## Table: density of states near the Fermi level and substitution energy for point defects in crystals that contain cobalt

The table below lists the density of states near the Fermi level and substitution energy of 11 point defects in crystals that contain cobalt, all calculated with r2SCAN in the unnamed plane-wave code.

```
crystal     crystal structure                      defect  DOS within 0.4 eV of the Fermi level (states/eV per atom)  substitution energy (eV)
TiCo2             cubic Laves  Pt-doped, cell of 24 atoms                                                        1.3                      -0.7
Co3Mo                P6_3/mmc  Mn-doped, cell of 24 atoms                                                        0.9                       0.2
TaCo3              Cu3Au type  Zr-doped, cell of 32 atoms                                                        0.9                       0.4
MnGaCo2               Heusler  Ni-doped, cell of 32 atoms                                                        0.7                      -0.6
HfCoNiSi2                C2/m  Ge-doped, cell of 30 atoms                                                        0.6                       0.9
CoSi2                fluorite  Ni-doped, cell of 48 atoms                                                        0.4                       1.3
Al4CoNi3               P4/mmm  Fe-doped, cell of 64 atoms                                                        0.4                       0.7
La3Co4Sn13              Pm-3n  Al-doped, cell of 40 atoms                                                        0.4                       0.3
CoNiPt2Si4                 Pm  Cu-doped, cell of 32 atoms                                                        0.3                       1.3
CoPtO2                   R-3m  Ni-doped, cell of 28 atoms                                                        0.2                       0.7
CoNi3Si8                 Cmmm  Cu-doped, cell of 24 atoms                                                        0.2                       2.1
```

No crystal in the table has a substitution energy above that of Cu-doped CoNi3Si8 (2.1 eV) or below that of Pt-doped TiCo2 (-0.7 eV). If you sort by density of states near the Fermi level, you will see the substitution energy fall as the density of states near the Fermi level rises for most of the crystals, though not for every one. Take Ni-doped CoSi2 (density of states near the Fermi level 0.4 states/eV per atom, substitution energy 1.3 eV) and Ni-doped CoPtO2 (density of states near the Fermi level 0.2 states/eV per atom, substitution energy 0.7 eV). The first has the higher density of states near the Fermi level, but its substitution energy is higher, which goes against the trend. For the 4 entries that contain silicon, the mean substitution energy comes to 1.4 eV. For all other entries it is 0.1 eV. All defects here are neutral. Their energies refer to atoms exchanged with the pure elements.